# Point defects in crystals that contain nickel: change in volume per atom, density of states near the Fermi level and substitution energy

For 7 point defects in crystals that contain nickel, the change in volume per atom, density of states near the Fermi level and substitution energy were computed at the PBEsol level with the unnamed plane-wave code. The results are collected in the table.

<table>
<tr><th>crystal</th><th>crystal structure</th><th>defect</th><th>change in volume (%)</th><th>DOS within 0.4 eV of the Fermi level (states/eV per atom)</th><th>substitution energy (eV)</th></tr>
<tr><td>Ni</td><td>fcc</td><td>Rh-doped, cell of 27 atoms</td><td>1.51</td><td>1.5</td><td>0.19</td></tr>
<tr><td>FeNi3</td><td>Cu3Au type</td><td>Cd-doped, cell of 32 atoms</td><td>2.46</td><td>0.9</td><td>1.36</td></tr>
<tr><td>Ni3Si</td><td>Cu3Au type</td><td>Bi-doped, cell of 32 atoms</td><td>3.67</td><td>0.6</td><td>3.19</td></tr>
<tr><td>AlNi</td><td>CsCl type</td><td>Pt-doped, cell of 32 atoms</td><td>0.66</td><td>0.4</td><td>0.57</td></tr>
<tr><td>NiSi2</td><td>fluorite</td><td>Pb-doped, cell of 48 atoms</td><td>4.97</td><td>0.4</td><td>6.20</td></tr>
<tr><td>In3Ni2</td><td>P-3m1</td><td>Au-doped, cell of 30 atoms</td><td>2.05</td><td>0.3</td><td>0.23</td></tr>
<tr><td>ZnBe6Ni</td><td>R-3m</td><td>Fe-doped, cell of 32 atoms</td><td>1.21</td><td>0.3</td><td>0.12</td></tr>
</table>

The substitution energy and the density of states near the Fermi level do not appear to be related in any clear way here. Defect energies are given for neutral defects, with atoms exchanged with the pure elements.